This table covers 14 films with (001) faces. Its columns hold the electron affinity, mean nearest-neighbour distance and minimum direct gap, which we obtain from PBEsol calculations in the unnamed plane-wave code.

| crystal | crystal structure | film | electron affinity (eV) | mean nearest-neighbour distance (Å) | minimum direct gap (eV) |
|---|---|---|---|---|---|
| KF(001) | rock salt | 15.9 Å | 0.690 | 2.632 | 5.375 |
| BaO(001) | rock salt | 8.2 Å | 1.034 | 2.656 | 2.215 |
| LiBr(001) | rock salt | 16.2 Å | 1.651 | 2.645 | 4.941 |
| HfO2(001) | rutile | 9.6 Å | 2.083 | 1.967 | 4.033 |
| NaSb(001) | P2_1/c | 5.5 Å | 2.460 | 3.008 | 1.198 |
| ZrO2(001) | Pnma | 4.8 Å | 2.562 | 1.995 | 3.389 |
| Li9Bi2Sb(001) | Immm | 7.0 Å | 3.625 | 2.725 | 0.483 |
| HfTiO4(001) | P-42_1m | 6.2 Å | 3.920 | 1.845 | 3.391 |
| GeN2(001) | Pa-3 | 7.0 Å | 4.038 | 1.610 | 1.460 |
| RuS2(001) | Pa-3 | 8.4 Å | 4.244 | 2.208 | 0.824 |
| Cd2As3I(001) | C2/c | 7.8 Å | 4.397 | 2.594 | 0.472 |
| Ge2PbSe3(001) | – | 9 Å, Ge at the surface | 4.691 | 2.800 | 0.605 |
| PtI2(001) | P2_1/c | 10.2 Å | 5.181 | 2.597 | 0.577 |
| Ag2SeO4(001) | Fddd | 12.5 Å | 5.756 | 1.849 | 0.540 |

On the whole, the crystals with the larger electron affinity have the smaller minimum direct gap. Compare HfTiO4(001) and NaSb(001). The electron affinity of HfTiO4(001) is larger, 3.920 eV against 2.460 eV, but its minimum direct gap is larger: 3.391 eV against 1.198 eV.

Likewise, RuS2(001) has a larger electron affinity than Li9Bi2Sb(001) (4.244 eV against 3.625 eV), and still its minimum direct gap of 0.824 eV is larger than the 0.483 eV we compute for Li9Bi2Sb(001). KF(001) has the largest minimum direct gap in the table, 5.375 eV, and Cd2As3I(001) has the smallest minimum direct gap, 0.472 eV.